### Calculated band gap, electron affinity and ionisation energy of films that contain zinc

Here is what I got for 12 films that contain zinc. The table lists their band gap, electron affinity and ionisation energy, all calculated with LDA in VASP 6.6.1. For the structures I used r2SCAN relaxations done in advance, with a different method from the one used here.

| crystal | crystal structure | film | band gap (eV) | electron affinity (eV) | ionisation energy (eV) |
|---|---|---|---|---|---|
| MgZn2N2(11-20) | P-3m1 | 6.6 Å | 0.7 | 4.03 | 4.74 |
| MgZn2Te3(100) | Imm2 | 6.5 Å | 1.8 | 3.79 | 5.57 |
| ZnHgSe2(11-20) | P3m1 | 6.2 Å | 1.4 | 4.55 | 5.95 |
| ZnCd2Te2Se(010) | Imm2 | 4.4 Å | 1.4 | 4.05 | 5.45 |
| ZnS(110) | zinc blende | 15.4 Å | 2.1 | 4.09 | 6.23 |
| Zn2TeS(11-20) | R3m | 4.0 Å | 2.6 | 3.41 | 5.96 |
| MgZnO2(110) | P4/mmm | 12.7 Å | 1.3 | 3.53 | 4.86 |
| Zn4TeSe2S(100) | I-42m | 14.2 Å | 0.7 | 4.29 | 4.97 |
| ZnSn2O3(100) | C2/m | 4.4 Å | 0.8 | 4.09 | 4.90 |
| CaZnF4(001) | I4_1/a | 11.0 Å | 4.9 | 3.76 | 8.63 |
| Zn3Se2S(100) | Cmc2_1 | 17.6 Å | 1.7 | 4.25 | 5.99 |
| MgZnTe2(11-20) | R3m | 8.8 Å | 2.0 | 3.74 | 5.70 |

As a rough trend, the entries with a higher ionisation energy also have a larger band gap. I'd point to ZnHgSe2(11-20) and MgZn2Te3(100) as one exception. The ionisation energy is 5.95 eV for ZnHgSe2(11-20) and 5.57 eV for MgZn2Te3(100), while the band gap is 1.4 eV for ZnHgSe2(11-20) and 1.8 eV for MgZn2Te3(100), so the band gap of ZnHgSe2(11-20) is smaller despite its higher ionisation energy.